Poisson's ratio and Debye temperature calculated for crystals of three elements

The Poisson's ratio and Debye temperature shown here were obtained from PET-OMat-S calculations in UPET for 7 crystals of three elements.

```
crystal              Poisson's ratio  elastic Debye temperature (K)
In2SeS (Pmn2_1)                 0.20                         174.55
CaMg2N2 (P-3m1)                 0.21                         692.93
Ga4In3Sb7 (R3m)                 0.27                         207.09
TiCo8Mo3 (P3m1)                 0.28                         471.97
FeNi2Ir3 (P3m1)                 0.31                         387.05
TaGe2B (P3m1)                   0.33                         269.58
Pd3Ru2Si10 (I4/mmm)             0.46                         194.77
```

I looked for a link between Poisson's ratio and Debye temperature but found none that was clear in these data. The highest Poisson's ratio in the table was found for Pd3Ru2Si10, at 0.46, while the lowest Poisson's ratio was that of In2SeS, at 0.20.